# On the maximum zone-centre phonon frequency without LO shift, elastic constant C12, lattice parameter a and longitudinal speed of sound of crystals with the cubic perovskite structure

Calculated values of the maximum zone-centre phonon frequency without LO shift, elastic constant C12, lattice parameter a and longitudinal speed of sound are given below for 10 crystals with the cubic perovskite structure. They were obtained with PET-OMat-S, using UPET.

```
crystal  max. phonon at Γ, no LO shift (cm⁻¹)  C12 (GPa)  a (Å)  longitudinal speed of sound (km/s)
ScAlO3                                 837.99     117.62  3.645                                9.56
BaSnO3                                 566.74      76.21  4.189                                6.03
HfPbO3                                 545.11      88.58  4.153                                5.30
KTaO3                                  507.61      72.94  4.027                                7.12
PbTiO3                                 461.94     116.24  3.971                                6.00
KCaF3                                  401.54      19.53  4.480                                5.70
RbCaF3                                 376.03      21.75  4.516                                5.00
CsSrI3                                 128.77       4.44  6.478                                2.32
CsPbCl3                                109.86       8.39  5.734                                2.96
CsSnBr3                                 51.73       6.95  5.902                                2.77
```

A tendency is seen for the longitudinal speed of sound to increase with the maximum zone-centre phonon frequency without LO shift: crystals with a higher maximum zone-centre phonon frequency without LO shift mostly show a higher longitudinal speed of sound. The tendency does not hold for HfPbO3 and PbTiO3. Here HfPbO3 has the higher maximum zone-centre phonon frequency without LO shift (545.11 cm⁻¹, against 461.94 cm⁻¹ for PbTiO3), but its longitudinal speed of sound, 5.30 km/s, is lower than the 6.00 km/s found for PbTiO3. The 3 crystals that contain caesium have a mean maximum zone-centre phonon frequency without LO shift of 96.79 cm⁻¹, while the mean for the remaining crystals is 528.14 cm⁻¹.